### Results for films that contain germanium: density of states near the Fermi level and work function

The table below lists the density of states near the Fermi level and work function of 14 films that contain germanium, which I calculated with LDA in GPAW 26.7.0. The geometries used here come from an earlier relaxation with PBEsol, which is a different method.

| crystal | crystal structure | film | DOS within 0.2 eV of the Fermi level (states/eV per atom) | work function (eV) |
|---|---|---|---|---|
| PdPt5Ge3(010) | Amm2 | 17.6 Å | 0.3 | 5.41 |
| Ga5Pt6Ge(110) | – | 10 Å, Ge at the surface | 0.4 | 5.05 |
| PdPtSiGe(010) | P2_1/m | 7.2 Å | 0.4 | 5.01 |
| Pt2SiGe(010) | P2_1/m | 7.3 Å | 0.4 | 5.01 |
| Co4SiGe(010) | P2_1/m | 7.4 Å | 1.2 | 4.92 |
| CoGe(110) | C2/m | 10.6 Å | 0.8 | 4.90 |
| TiSiGe(110) | Fdd2 | 4.2 Å | 0.7 | 4.72 |
| TaPt4Si2Ge(100) | – | 7 Å, Ta at the surface | 0.4 | 4.67 |
| HfGeTe(100) | – | 10 Å, Ge at the surface | 0.3 | 4.61 |
| Hf2Ge3Pb(100) | – | 8 Å, Pb at the surface | 0.6 | 4.48 |
| Ti2Si3Ge(100) | C2 | 6.3 Å | 0.7 | 4.45 |
| Sc2AgAuGe2(10-10) | – | 8 Å, Au at the surface | 0.5 | 4.29 |
| Si3GeSn6Pb2(010) | – | 8 Å, Pb at the surface | 0.5 | 4.20 |
| Ca2SiGeB2P2(100) | – | 8 Å, Si at the surface | 0.3 | 3.97 |

I find the largest work function for PdPt5Ge3(010), at 5.41 eV, and the smallest for Ca2SiGeB2P2(100), at 3.97 eV. A plot of density of states near the Fermi level against work function for these crystals would show no clear trend. If I average the work function over the 5 crystals that contain platinum, I get 5.03 eV. For the rest the mean is 4.50 eV. With 4.92 eV and 4.90 eV, Co4SiGe(010) and CoGe(110) are almost equal in work function. Their density of states near the Fermi level, however, is 1.2 states/eV per atom and 0.8 states/eV per atom.